Recorded below are the volume per atom and formation energy of 19 crystals that contain indium. Every value was calculated with PBEsol using VASP.

| crystal | volume per atom (Å³) | formation energy (eV/atom) |
|---|---|---|
| Al2InB5N8 (I-4m2) | 8.12 | -0.74 |
| GaInB2N4 (Cm) | 9.29 | -0.33 |
| InBN2 (P3m1) | 10.38 | 0.03 |
| LiInO2 (I4_1/amd) | 10.91 | -1.81 |
| Y2VInO7 (Cm) | 15.34 | -2.82 |
| InNiAg2Au (R3m) | 16.49 | 0.09 |
| Al7InP8 (P-3m1) | 16.53 | -0.32 |
| In3NiAu2 (P3m1) | 20.26 | 0.03 |
| InPtSn (Pmmn) | 21.88 | -0.50 |
| AlInB2Sb4 (P-4m2) | 24.36 | 0.36 |
| AlGaIn4As2P4 (C222) | 24.42 | -0.26 |
| YIn2 (P4/nmm) | 25.35 | -0.41 |
| ScAlGaInAs4 (Pm) | 25.36 | -0.39 |
| GaIn4Sb4As (R-3m) | 25.62 | 0.00 |
| SrLiIn3P4 (P-43m) | 25.83 | -0.39 |
| LiIn3As2Se2 (P-4m2) | 26.98 | -0.51 |
| In4Te2SeS (Cm) | 28.18 | -0.32 |
| GaIn4Sb3P2 (Cm) | 29.43 | -0.11 |
| Ga2InSb3 (Cmc2_1) | 30.45 | -0.09 |

Ordering the crystals by volume per atom does not bring the formation energy into any recognisable order. For the 3 crystals that contain nitrogen, the mean volume per atom comes to 9.26 Å³. The remaining crystals average 22.96 Å³. The largest volume per atom belongs to Ga2InSb3 (30.45 Å³) and the smallest to Al2InB5N8 (8.12 Å³).